# Distance to the site's neighbours, change in volume per atom and density of states near the Fermi level for a set of point defects in crystals that contain scandium

In this example we computed the distance to the site's neighbours, change in volume per atom and density of states near the Fermi level of 19 point defects in crystals that contain scandium. Every calculation used r2SCAN and was run in the unnamed plane-wave code.

```
crystal     crystal structure                                                               defect  mean distance to neighbours (Å)  change in volume (%)  DOS within 0.4 eV of the Fermi level (states/eV per atom)
La3ScGe3                P-6m2                                           Mg-doped, cell of 28 atoms                            2.653                 -0.66                                                       0.42
Sc9Al3O2                P-3m1                                           Sn-doped, cell of 28 atoms                            3.135                  0.67                                                       0.86
Sc5Co4Ni               P4/mmm                                           Ru-doped, cell of 40 atoms                            2.735                  0.26                                                       0.45
Sc4InN3              P6_3/mmc                                           Ta-doped, cell of 48 atoms                            2.095                 -0.70                                                       0.25
Y4ScAs5                  I4/m                                           Ti-doped, cell of 40 atoms                            2.742                 -0.92                                                       0.15
Mg3Sc2Ru               P4/mmm                                           Li-doped, cell of 54 atoms                            3.132                 -0.03                                                       0.43
Sc                        fcc                                           Hf-doped, cell of 27 atoms                            3.222                 -0.64                                                       1.72
Sc5Ta5Ge6                  Pm                                                             8.33% Bi                            3.001                  2.32                                                       0.55
Y2Sc3N5                  R-3m                                                                 5% O                            2.332                 -0.34                                                       0.06
Sc5N4                    R-3m                                                              6.25% P                            2.426                  3.23                                                       0.32
Sc4Ge3                  I-43d                                                             8.33% Sn                            2.950                  1.60                                                       0.48
Mg2Sc6O                 Fm-3m                                           Ca-doped, cell of 36 atoms                            3.300                  2.26                                                       1.09
La3Sc                    Imm2                                                               20% Hf                            3.539                 -1.28                                                       1.54
Sc5Ge3               P6_3/mcm                                           Ti-doped, cell of 32 atoms                            2.817                 -1.18                                                       0.63
ScGa2InSe6              P-3m1                                           As-doped, cell of 30 atoms                            2.429                  0.45                                                       0.26
ScAl2             cubic Laves                                                               25% Hf                            3.142                 -1.49                                                       0.43
ScAl                     R-3m  Cd-doped, +4.5% biaxial strain in the (111) plane, cell of 32 atoms                            3.017                  0.31                                                       0.53
ScInPdPt                F-43m                                           Tl-doped, cell of 32 atoms                            2.887                  0.39                                                       0.46
Sc2C                CdI2 type                                                             5.56% Ge                            2.547                  2.10                                                       0.76
```

Of all the crystals, La3Sc with 20% Hf had the largest distance to the site's neighbours (3.539 Å), while Ta-doped Sc4InN3 had the smallest (2.095 Å). The density of states near the Fermi level and the distance to the site's neighbours tended to move together. Crystals whose density of states near the Fermi level was higher mostly had a distance to the site's neighbours that was larger. The trend did not hold for every pair. Sc2C with 5.56% Ge had the higher density of states near the Fermi level (0.76 states/eV per atom against 0.43 states/eV per atom), yet its distance to the site's neighbours (2.547 Å) was smaller than that of Li-doped Mg3Sc2Ru (3.132 Å). Among the crystals, 3 contain nitrogen. Their mean distance to the site's neighbours was 2.284 Å, while the others had a mean distance to the site's neighbours of 2.953 Å.